Computed maximum atomic spin moment and maximum gap near the Fermi level for point defects in crystals that contain oxygen

For 10 point defects in crystals that contain oxygen, I ran LDA+U calculations in VASP and collected the maximum atomic spin moment and maximum gap near the Fermi level in the table below. These runs start from structures that had already been relaxed with PBEsol.

```
crystal,crystal structure,defect,max. spin moment of an atom (μB),max. gap near the Fermi level (eV)
TiGeN2O,Cm,8.33% C,0.265,1.77
TiSiO4,F-43m,"Ti vacancy, cell of 23 atoms",0.646,3.34
Ba4Ta2O9,P6_3/m,"Mo-doped, cell of 30 atoms",0.777,1.96
Al2CoO4,spinel,"Mn-doped, cell of 28 atoms",4.504,2.49
LiNbO3,R3c,"Ti-doped, cell of 40 atoms",0.136,3.26
Li2CrO4,Cmcm,"Li interstitial, cell of 29 atoms",0.682,2.00
MnCuO2,P-1,"Ag-doped, cell of 32 atoms",3.746,1.15
WO3,P4/ncc,25% Ce,0.000,0.65
VBO4,I-4,"F-doped, cell of 24 atoms",0.948,1.67
LuAlGa2O6,R3,"Mg-doped, cell of 40 atoms",0.068,3.39
```

The maximum atomic spin moment does not follow the maximum gap near the Fermi level in any clear way across these crystals. The maximum atomic spin moment ranges from 0.000 μB for WO3 with 25% Ce up to 4.504 μB for Mn-doped Al2CoO4.